For each of 13 crystals of two elements, the Grüneisen parameter and shear modulus were calculated with PET-OMAD-S in UPET 0.3.1 and entered in the table below.

```
crystal,structure,Grüneisen parameter at 300 K,shear modulus (GPa)
Si5Sn,P3m1,0.19,38.18
HfNi2,cubic Laves,1.97,80.41
AlNi,C2/m,1.77,70.47
SrCl2,fluorite,1.80,14.50
LiCd,Fd-3m,1.56,17.38
In2Se3,R-3c,1.23,17.25
CaI2,Pnnm,1.10,7.19
LiCu3,Cu3Au type,1.75,41.52
CdAu,Pmma,2.97,23.99
HfC,rock salt,1.74,160.02
Al4C3,R-3m,1.13,105.57
BSb,zinc blende,0.81,71.00
LiAu3,Cu3Au type,2.23,41.64
```

CdAu shows the largest Grüneisen parameter in the table (2.97), Si5Sn the smallest (0.19). The shear modulus and the Grüneisen parameter show no evident connection here.